Listed below are the volume per atom and minimum optical phonon frequency of 8 crystals of three elements, as calculated in the unnamed plane-wave code with PBEsol.

| crystal | structure | volume per atom (Å³) | min. optical phonon at Γ (cm⁻¹) |
|---|---|---|---|
| NiPdSn4 | P4/mmm | 21.1 | 72.2 |
| Ga4In3P7 | R3m | 22.3 | 35.7 |
| NbAl6W | P4/mmm | 15.3 | 121.4 |
| AgRhRu2 | P3m1 | 14.2 | 64.3 |
| ZnIn2Ni | P-3m1 | 18.8 | 100.9 |
| CoCuSi2 | Pmc2_1 | 12.2 | 153.7 |
| Hg6Se5S | R3 | 28.2 | 20.7 |
| Zr2Hf2O | P4/mmm | 17.9 | 108.6 |

The minimum optical phonon frequency ranges from 20.7 cm⁻¹ for Hg6Se5S to 153.7 cm⁻¹ for CoCuSi2. As a general tendency, rather than a rule, the crystals with a higher minimum optical phonon frequency are those with a smaller volume per atom. ZnIn2Ni departs from this tendency: its minimum optical phonon frequency is higher than that of AgRhRu2 (100.9 cm⁻¹ against 64.3 cm⁻¹), yet its volume per atom is larger (18.8 Å³ against 14.2 Å³).